## Maximum shift of a host atom, outward shift of the neighbours and defect formation energy of barium vacancies

Quantum ESPRESSO was used with PBEsol for all entries. The table holds maximum shift of a host atom, outward shift of the neighbours and defect formation energy. It covers 10 barium vacancies.

| crystal | crystal structure | defect | max. shift of a host atom (Å) | mean outward shift of neighbours (Å) | defect formation energy (eV) |
|---|---|---|---|---|---|
| Ba3Sr | Fm-3m | Ba vacancy (next to 8 Ba), cell of 31 atoms | 0.187 | -0.149 | 0.9 |
| BaCl2 | Pnma | Ba vacancy, cell of 23 atoms | 2.147 | -0.036 | 0.9 |
| BaSi | Cmcm | Ba vacancy, cell of 27 atoms | 0.168 | -0.018 | 1.2 |
| BaMnO3 | P6_3/mmc | Ba vacancy (site 1 of 2), cell of 39 atoms | 0.090 | 0.011 | 7.7 |
| Ba2SrTi3O9 | P4mm | Ba vacancy (site 2 of 2), cell of 29 atoms | 0.128 | 0.023 | 8.8 |
| BaS3 | P-42_1m | Ba vacancy, cell of 31 atoms | 0.172 | 0.023 | 1.6 |
| BaTiO3 | Pmm2 | Ba vacancy, +1.5% biaxial strain in the (100) plane, cell of 29 atoms | 0.073 | 0.044 | 9.1 |
| Ba2ZrTiO6 | Fm-3m | Ba vacancy, cell of 29 atoms | 0.075 | 0.048 | 8.9 |
| BaCaGe2O6 | P4/mmm | Ba vacancy, cell of 39 atoms | 0.080 | 0.052 | 8.2 |
| Ba3TiMoO8 | R3m | Ba vacancy (6-fold site), cell of 25 atoms | 0.153 | 0.127 | 9.5 |

Among these crystals, the Ba vacancy in Ba3TiMoO8 has the largest outward shift of the neighbours. The Ba vacancy in Ba3Sr has the smallest one. There is a trend here. Where the outward shift of the neighbours is larger, the defect formation energy is mostly higher as well. The Ba vacancy in BaCaGe2O6 and the Ba vacancy in BaTiO3 break this trend. The Ba vacancy in BaCaGe2O6 has the larger outward shift of the neighbours of the two, 0.052 Å against 0.044 Å. Yet its defect formation energy is lower: 8.2 eV against 9.1 eV. The mean outward shift of the neighbours is 0.051 Å for the 6 crystals that contain oxygen. It is -0.045 Å for the remaining ones. Each defect is neutral. The energies assume that atoms go to or come from the pure elements.